# Results for crystals that contain arsenic: mean nearest-neighbour distance, bulk modulus and shear modulus

Calculated values of mean nearest-neighbour distance, bulk modulus and shear modulus follow for 15 crystals that contain arsenic. Method: SevenNet-l3i5. Program: SevenNet.

| crystal | mean nearest-neighbour distance (Å) | bulk modulus (GPa) | shear modulus (GPa) |
|---|---|---|---|
| ThAsTe (P4/nmm) | 3.1206 | 67.18 | 23.58 |
| K4Ag2SbAs (Amm2) | 3.0583 | 16.32 | 7.49 |
| InTlAs2 (P-4m2) | 2.7093 | 40.99 | 16.13 |
| Al2GaInSb2As2 (Cc) | 2.5756 | 52.64 | 21.78 |
| Ga5InSb3As3 (Cm) | 2.5610 | 42.99 | 21.77 |
| AlIn3As3P (Amm2) | 2.5391 | 56.32 | 27.42 |
| Ga5InSb3As2P (Cm) | 2.5300 | 45.40 | 23.56 |
| Al3InSb2AsP (Cm) | 2.5278 | 57.06 | 24.42 |
| TaWMo2As2P2 (Pmm2) | 2.4873 | 168.04 | 70.31 |
| AlGa3As2P2 (P-4m2) | 2.4211 | 68.40 | 35.32 |
| In3AsPN (P3m1) | 2.4068 | 61.91 | 26.53 |
| Ga5As2P3 (R3m) | 2.3994 | 65.89 | 35.24 |
| Al8AsP7 (P3m1) | 2.3843 | 83.43 | 39.65 |
| Sr4NbAsO8 (C2/m) | 2.1604 | 93.85 | 48.38 |
| Li2SbAsO6 (R3) | 1.9290 | 78.15 | 32.03 |

Sorting by mean nearest-neighbour distance roughly reverses the order by shear modulus. A larger mean nearest-neighbour distance mostly means a lower shear modulus. The trend fails for TaWMo2As2P2 and Li2SbAsO6. Of the two, TaWMo2As2P2 has the larger mean nearest-neighbour distance, at 2.4873 Å against 1.9290 Å. Yet its shear modulus of 70.31 GPa is higher than the 32.03 GPa of Li2SbAsO6.